Table: mean nearest-neighbour distance, lattice parameter b, bulk modulus and Debye temperature for crystals of space group Pm that contain selenium

The table below lists the mean nearest-neighbour distance, lattice parameter b, bulk modulus and Debye temperature of 9 crystals of space group Pm that contain selenium, all calculated with PET-OMat-S in UPET.

| crystal | mean nearest-neighbour distance (Å) | b (Å) | bulk modulus (GPa) | elastic Debye temperature (K) |
|---|---|---|---|---|
| MgZnCd2Te3Se | 2.676 | 4.51 | 38.12 | 184 |
| Mg2Zn2Cd4Te5Se3 | 2.665 | 4.47 | 39.04 | 186 |
| Cd3PbSe2S2 | 2.627 | 4.38 | 42.42 | 124 |
| Hg2Pb2Se3S | 2.737 | 4.35 | 37.08 | 138 |
| ZnHg5Se5S | 2.614 | 4.31 | 43.45 | 161 |
| Zn2Cd2Te2SeS | 2.574 | 4.31 | 44.24 | 205 |
| Zn6Te3Se2S | 2.495 | 4.19 | 49.28 | 245 |
| Al4TeSeS2 | 2.386 | 3.85 | 33.02 | 252 |
| Fe2Te3Se | 2.484 | 3.79 | 107.23 | 358 |

The highest Debye temperature belongs to Fe2Te3Se, with 358 K, and the lowest Debye temperature to Cd3PbSe2S2, with 124 K. On the whole, the Debye temperature goes down as the mean nearest-neighbour distance goes up. Expect some exceptions. An exception to watch for is MgZnCd2Te3Se. Its mean nearest-neighbour distance of 2.676 Å is above the 2.627 Å of Cd3PbSe2S2, and still its Debye temperature (184 K) is higher than that of Cd3PbSe2S2 (124 K). Another case is Mg2Zn2Cd4Te5Se3 against ZnHg5Se5S. With 2.665 Å, Mg2Zn2Cd4Te5Se3 has a larger mean nearest-neighbour distance than ZnHg5Se5S with 2.614 Å, and still the Debye temperature of Mg2Zn2Cd4Te5Se3, 186 K, is higher than that of ZnHg5Se5S, 161 K. For the 6 entries that contain tellurium, the mean Debye temperature comes to 238 K. For all other entries it is 141 K. Zn6Te3Se2S and Fe2Te3Se have nearly the same mean nearest-neighbour distance, 2.495 Å and 2.484 Å, but clearly different values of the Debye temperature, 245 K and 358 K.